## Point defects in crystals that contain phosphorus: distance to the site's neighbours and substitution energy

In this example, 13 point defects in crystals that contain phosphorus are compared. Their distance to the site's neighbours and substitution energy were calculated with PBEsol, using VASP.

```json
[
  {"crystal": "AgP2", "crystal structure": "P2_1/c", "defect": "Se-doped, cell of 24 atoms", "mean distance to neighbours (Å)": 2.6359, "substitution energy (eV)": 0.8},
  {"crystal": "LiCrPBr", "crystal structure": "P3m1", "defect": "Se-doped, cell of 36 atoms", "mean distance to neighbours (Å)": 2.6225, "substitution energy (eV)": 0.5},
  {"crystal": "LaOs4P12", "crystal structure": "Im-3", "defect": "Sb-doped, cell of 34 atoms", "mean distance to neighbours (Å)": 2.5199, "substitution energy (eV)": 1.5},
  {"crystal": "Sn4P3", "crystal structure": "R-3m", "defect": "As-doped, cell of 28 atoms", "mean distance to neighbours (Å)": 2.8168, "substitution energy (eV)": 0.0},
  {"crystal": "Al3In3AsP5", "crystal structure": "P3m1", "defect": "Pb-doped, cell of 48 atoms", "mean distance to neighbours (Å)": 2.6880, "substitution energy (eV)": 1.4},
  {"crystal": "NiSi3P4", "crystal structure": "Fmm2", "defect": "Ga-doped, +0.75% biaxial strain in the (110) plane, cell of 32 atoms", "mean distance to neighbours (Å)": 2.3281, "substitution energy (eV)": -0.1},
  {"crystal": "Ga4AsP3", "crystal structure": "R3m", "defect": "S-doped, cell of 32 atoms", "mean distance to neighbours (Å)": 2.4575, "substitution energy (eV)": 0.4},
  {"crystal": "TaNbP2", "crystal structure": "Imm2", "defect": "W-doped, cell of 36 atoms", "mean distance to neighbours (Å)": 2.4908, "substitution energy (eV)": 0.9},
  {"crystal": "In4AsP3", "crystal structure": "R3m", "defect": "Pb-doped, cell of 32 atoms", "mean distance to neighbours (Å)": 2.6850, "substitution energy (eV)": 1.4},
  {"crystal": "GaAlP2", "crystal structure": "R3m", "defect": "Se-doped, +4.5% biaxial strain in the (0001) plane, cell of 28 atoms", "mean distance to neighbours (Å)": 2.5754, "substitution energy (eV)": 0.3},
  {"crystal": "GaBP2", "crystal structure": "P3m1", "defect": "Zn-doped, cell of 36 atoms", "mean distance to neighbours (Å)": 2.2524, "substitution energy (eV)": 0.2},
  {"crystal": "Ga3P2N", "crystal structure": "P3m1", "defect": "C-doped, cell of 24 atoms", "mean distance to neighbours (Å)": 2.0595, "substitution energy (eV)": 1.8},
  {"crystal": "P", "crystal structure": "–", "defect": "Si-doped, sheet, cell of 32 atoms", "mean distance to neighbours (Å)": 2.2520, "substitution energy (eV)": 1.1}
]
```

Of all crystals in the table, As-doped Sn4P3 has the largest distance to the site's neighbours, 2.8168 Å, while C-doped Ga3P2N has the smallest distance to the site's neighbours, 2.0595 Å. A clear link between substitution energy and distance to the site's neighbours is not apparent in this set of crystals. The table can be split into the 4 crystals that contain gallium and the rest. The mean distance to the site's neighbours is 2.3362 Å for the first group and 2.5599 Å for the second. Neutral defects are assumed, and the defect energies are calculated for atoms exchanged with the pure elements.